For 11 point defects in crystals that contain silicon, the defect formation energy, maximum shift of a host atom and outward shift of the neighbours were obtained from MACE-MPA-0 calculations in MACE and are collected in the following table.

```
crystal      crystal structure                                                           defect  defect formation energy (eV)  max. shift of a host atom (Å)  mean outward shift of neighbours (Å)
Si3SnO8                   Immm                Sn-on-Si antisite (4-fold site), cell of 36 atoms                           3.7                           0.23                                  0.22
CaMgSi                    Pnma                                     Mg vacancy, cell of 23 atoms                           1.5                           0.20                                  0.09
Co3NiSi8                  Cmmm                      Si vacancy (next to 4 Co), cell of 23 atoms                           1.9                           0.06                                  0.06
HfCoNiSi2                I-4m2                              Ni-on-Co antisite, cell of 25 atoms                          -0.1                           0.02                                  0.02
W4MoSi10                  Immm                 Mo-on-W antisite (site 1 of 2), cell of 30 atoms                          -0.4                           0.01                                 -0.01
W2MoSi5Ge                   Cm  Si vacancy (next to 3 Ge, 1 Mo, 2 Si and 4 W), cell of 26 atoms                           1.7                           0.18                                 -0.02
Ti3Co3SiGe2                P-6      Co-on-Ge antisite (next to 3 Co and 6 Ti), cell of 27 atoms                           1.7                           0.14                                 -0.07
Si7Sn                    P-43m                              Si-on-Sn antisite, cell of 64 atoms                          -0.7                           0.18                                 -0.18
ScTaSi2O8                I-4m2                        O vacancy (site 2 of 2), cell of 35 atoms                           5.1                           0.27                                 -0.18
SiGe5C2                   P3m1                        C vacancy (site 2 of 2), cell of 31 atoms                          -1.5                           1.43                                 -0.25
Si3Sn                   Pmn2_1                                     Sn vacancy, cell of 31 atoms                           2.2                           0.62                                 -0.39
```

No clear relation between the defect formation energy and the maximum shift of a host atom is apparent in this table. Neutral defects are assumed throughout, and the pure elements serve as the reservoir with which atoms are exchanged.